**Maximum instantaneous d-shell moment, maximum lasting d-shell moment, Sommerfeld coefficient and quasiparticle mass enhancement of crystals that contain nitrogen: calculated values**

This table contains 7 crystals that contain nitrogen. Their maximum instantaneous d-shell moment, maximum lasting d-shell moment, Sommerfeld coefficient and quasiparticle mass enhancement were computed in w2dynamics 1.1.5 on the bands of Quantum ESPRESSO 7.5 with PBEsol+DMFT. Relaxation of the crystal structures was carried out earlier with r2SCAN. DMFT describes the paramagnet at 600 K.

| crystal | structure | max. instantaneous moment of a d shell (μB) | max. lasting moment of a d shell (μB) | Sommerfeld coefficient γ (mJ/(K²·mol of atoms)) | mass enhancement |
|---|---|---|---|---|---|
| Nb6CN2 | P-31m | 1.68 | 0.049 | 0.960 | 1.098 |
| NbN | rock salt | 1.59 | 0.114 | 1.210 | 1.114 |
| Ti3CN2 | Immm | 1.45 | 0.087 | 0.974 | 1.136 |
| TaMo2N3 | R32 | 1.68 | 0.146 | 1.447 | 1.108 |
| Ta2RuCN2 | Pm | 1.58 | 0.186 | 1.522 | 1.128 |
| NbW2CN2 | Amm2 | 1.63 | 0.027 | 0.963 | 1.014 |
| ZrW2MoN2 | Amm2 | 1.75 | 0.099 | 1.450 | 1.035 |

The maximum instantaneous d-shell moment ranges from 1.45 μB for Ti3CN2 to 1.75 μB for ZrW2MoN2. Crystals with a larger maximum instantaneous d-shell moment tend to have a smaller quasiparticle mass enhancement. This tendency is not followed by Nb6CN2 and NbW2CN2. Although Nb6CN2 has the larger maximum instantaneous d-shell moment (1.68 μB, compared with 1.63 μB for NbW2CN2), its quasiparticle mass enhancement of 1.098 is larger than the 1.014 of NbW2CN2.

Whether every one of these crystals can be made cannot be determined from such calculations. Some are known only on paper.